**Table of elastic constant C33, maximum zone-centre phonon frequency without LO shift and Debye temperature, crystals that contain hafnium**

Calculated elastic constant C33, maximum zone-centre phonon frequency without LO shift and Debye temperature for 15 crystals that contain hafnium follow. Method: PET-OMat-S, program: UPET.

```
crystal            C33 (GPa)  max. phonon at Γ, no LO shift (cm⁻¹)  elastic Debye temperature (K)
HfZn3 (Fm-3m)         109.54                                 174.9                            194
Hf6Ga2Re (P-62m)      128.22                                 187.0                            216
HfNbGe2 (R-3m)        168.07                                 250.7                            258
CaHfPN (R3m)          212.80                                 437.6                            414
Hf2CoNiSi2 (R3m)      241.90                                 294.5                            375
HfMoSiC (R3m)         258.70                                 626.1                            291
HfTiRu3 (P4mm)        264.23                                 242.3                            320
HfAl2W3C2 (P3m1)      283.58                                 657.2                            397
ZrHf6C4N3 (R3m)       428.36                                 679.2                            522
Zr2HfN3 (I4/mmm)      461.33                                 487.1                            542
HfN (NiAs type)       472.12                                 631.2                            474
HfTa5C6 (P-3m1)       495.63                                 675.2                            532
Zr3HfN4 (P4/mmm)      496.31                                 483.6                            557
HfVWC3 (P3m1)         500.07                                 660.2                            590
HfTi2CN2 (I4/mmm)     575.77                                 633.0                            678
```

At the top of the maximum zone-centre phonon frequency without LO shift range is ZrHf6C4N3 with 679.2 cm⁻¹. At the bottom is HfZn3 with 174.9 cm⁻¹. Elastic constant C33 and maximum zone-centre phonon frequency without LO shift tend to rise together: where elastic constant C33 is higher, maximum zone-centre phonon frequency without LO shift is usually higher. Zr3HfN4 and HfAl2W3C2 go against this tendency. Zr3HfN4 has the higher elastic constant C33 (496.31 GPa against 283.58 GPa), yet its maximum zone-centre phonon frequency without LO shift is lower: 483.6 cm⁻¹ against 657.2 cm⁻¹. A further case runs against the trend. ZrHf6C4N3 has an elastic constant C33 of 428.36 GPa and a maximum zone-centre phonon frequency without LO shift of 679.2 cm⁻¹, while HfTi2CN2 has 575.77 GPa and 633.0 cm⁻¹, so HfTi2CN2 has the higher elastic constant C33 of the two, yet its maximum zone-centre phonon frequency without LO shift is lower.

Calculations like these say nothing about synthesis. Some of the crystals listed exist only on paper.